Mean nearest-neighbour distance and work function of sheets that contain niobium

The table covers 16 sheets that contain niobium. Its columns give the mean nearest-neighbour distance and work function, computed with PBEsol in VASP.

| crystal | mean nearest-neighbour distance (Å) | work function (eV) |
|---|---|---|
| Nb2SeS3 | 2.4767 | 6.1 |
| NbSeS | 2.5003 | 5.8 |
| NbW3S8 | 2.4012 | 5.8 |
| TaNbSb2Se8 | 2.5869 | 5.2 |
| NbVSe2S2 | 2.4170 | 5.2 |
| Nb3SnSe8 | 2.6005 | 5.1 |
| Nb2Te3Se | 2.6709 | 5.1 |
| NbTeS | 2.5639 | 5.1 |
| ZrHfNb2Se8 | 2.6025 | 5.1 |
| NbWTe3Se | 2.6452 | 5.0 |
| NbWTe3S | 2.5813 | 5.0 |
| NbAlTe4 | 2.7611 | 5.0 |
| TaNbAl2Te8 | 2.7587 | 4.9 |
| Ta3NbAl4Te16 | 2.7571 | 4.9 |
| Nb2PdTe6 | 2.7043 | 4.6 |
| NbSbTe4 | 2.8631 | 4.4 |

- The mean nearest-neighbour distance ranges from 2.4012 Å for NbW3S8 to 2.8631 Å for NbSbTe4.
- On the whole, a crystal with a larger work function has a smaller mean nearest-neighbour distance. This is a tendency, not a law.
- Nb2Te3Se and NbWTe3S break the pattern. With 5.1 eV against 5.0 eV, Nb2Te3Se has the larger work function. Its mean nearest-neighbour distance of 2.6709 Å is larger than the 2.5813 Å of NbWTe3S.
- Likewise, compare NbAlTe4 with Nb2PdTe6. With 5.0 eV, NbAlTe4 has the larger work function, while Nb2PdTe6 has 4.6 eV. Still, the mean nearest-neighbour distance of NbAlTe4 is larger: 2.7611 Å, whereas Nb2PdTe6 has 2.7043 Å.